A table of crystals that contain mercury and their formation energy and density

Below you will find 13 crystals that contain mercury, each with its formation energy and density. These numbers were calculated, not measured: the method is r2SCAN, and the program is VASP.

| crystal | formation energy (eV/atom) | density (g/cm³) |
|---|---|---|
| KHgCO3F (P-6m2) | -1.5872 | 5.113 |
| RbHgCO3F (P-6m2) | -1.5793 | 5.629 |
| CsYHgSe3 (Cmcm) | -1.4595 | 5.706 |
| Cu2HgSnSeS3 (Cm) | -0.3742 | 5.825 |
| CaHgGeSb2 (P-6m2) | -0.2141 | 6.014 |
| Zn3HgTe4 (Cm) | -0.4545 | 6.232 |
| Cu2HgSnSe3S (Cm) | -0.3464 | 6.232 |
| ZnCdHgTe3 (P3m1) | -0.4169 | 6.372 |
| Cu2HgPbSeS3 (Cc) | -0.2854 | 6.418 |
| CdHg4Te4Se (P1) | -0.2786 | 7.297 |
| Hg3P2 (Pn-3m) | 0.4859 | 8.798 |
| HgHF (P4/nmm) | -0.4030 | 9.968 |
| NiHg2 (P4/mmm) | 0.0840 | 13.010 |

Of all the crystals in the table, NiHg2 has the highest density, 13.010 g/cm³, and KHgCO3F has the lowest, 5.113 g/cm³. There is a tendency here: a higher density usually goes along with a higher formation energy. Here is one case that does not fit: the density is 9.968 g/cm³ for HgHF and 6.014 g/cm³ for CaHgGeSb2, while the formation energy is -0.4030 eV/atom for HgHF and -0.2141 eV/atom for CaHgGeSb2, so HgHF has the lower formation energy of the two.